# Crystals of space group P3m1: calculated longitudinal speed of sound, lattice parameter a and formation energy

This table collects the longitudinal speed of sound, lattice parameter a and formation energy of 8 crystals of space group P3m1. Each value was calculated in CP2K 2026.2 with optB88-vdW.

```
crystal    longitudinal speed of sound (km/s)   a (Å)  formation energy (eV/atom)
HgSiBiN                                 2.833  4.0493                      0.4580
TaVMo                                   5.055  4.3971                     -0.0703
AlGaInSb3                               3.870  4.5148                     -0.1727
AlInSbAs                                4.173  4.3857                     -0.2627
AlGaInAs3                               4.624  4.1742                     -0.3628
Zn3HgSeS3                               4.178  3.9855                     -0.7164
InAlN2                                  6.881  3.3373                     -0.7678
ZrHfCN                                  6.646  3.2048                     -1.4675
```

Crystals with a higher longitudinal speed of sound tend to have a lower formation energy. One counterexample is TaVMo, whose longitudinal speed of sound of 5.055 km/s is higher than that of AlInSbAs (4.173 km/s). Its formation energy of -0.0703 eV/atom is nevertheless higher than the -0.2627 eV/atom found for AlInSbAs. The highest longitudinal speed of sound in the table belongs to InAlN2 (6.881 km/s), the lowest to HgSiBiN (2.833 km/s).